The table lists the maximum zone-centre phonon frequency without LO shift, lattice parameter c and mean nearest-neighbour distance of 6 crystals of space group P2/m that contain ruthenium, calculated with SevenNet-0 in SevenNet.

```
crystal      max. phonon at Γ, no LO shift (cm⁻¹)  c (Å)  mean nearest-neighbour distance (Å)
TiIrRu2O8                                   711.5  9.204                                 1.97
Al6CoCu4Ru                                  432.4  7.344                                 2.47
Al6NiCu4Ru                                  430.9  7.280                                 2.48
Al6Cu4IrRu                                  433.7  7.503                                 2.49
Al3Co2CuRu2                                 346.8  6.513                                 2.52
Al5Co2Ru3                                   339.1  6.623                                 2.52
```

A higher maximum zone-centre phonon frequency without LO shift generally goes with a larger lattice parameter c in this set. Al3Co2CuRu2 and Al5Co2Ru3 depart from this tendency. Al3Co2CuRu2 has the higher maximum zone-centre phonon frequency without LO shift (346.8 cm⁻¹ against 339.1 cm⁻¹), yet its lattice parameter c (6.513 Å) is smaller than that of Al5Co2Ru3 (6.623 Å). The lattice parameter c of TiIrRu2O8, 9.204 Å, is the largest lattice parameter c in the set. At the other end lies Al3Co2CuRu2, with 6.513 Å.